### Computed shear modulus and effective electron mass of crystals that contain sulfur

The table gives shear modulus and effective electron mass of 15 crystals that contain sulfur. These are calculated values, obtained with r2SCAN+D3(BJ) in VASP.

```
crystal   structure  shear modulus (GPa)  electron mass (mₑ)
HfTiS4         P3m1                 25.1                1.01
ZrPt2S6       P-31m                 12.2                0.93
HfSnS4         P3m1                 23.5                0.57
Zr2SeS3       P-3m1                 25.2                0.52
GaS            R-3m                 25.2                0.51
AlSnPS         P3m1                 21.3                0.49
SrS       rock salt                 36.3                0.41
Hg2SeS       P2_1/m                 10.2                0.40
ZrSi3S8       P-3m1                 27.2                0.36
HgS            Pnma                 11.3                0.35
PtS2      CdI2 type                 36.8                0.30
Ga3InS4          Cm                 20.8                0.21
GaIn3S4          Cm                 18.0                0.19
BiSbSe2S       P2/m                 21.2                0.15
Bi2Te2S        R-3m                 19.0                0.11
```

The shear modulus does not follow the effective electron mass in any clear way in this set.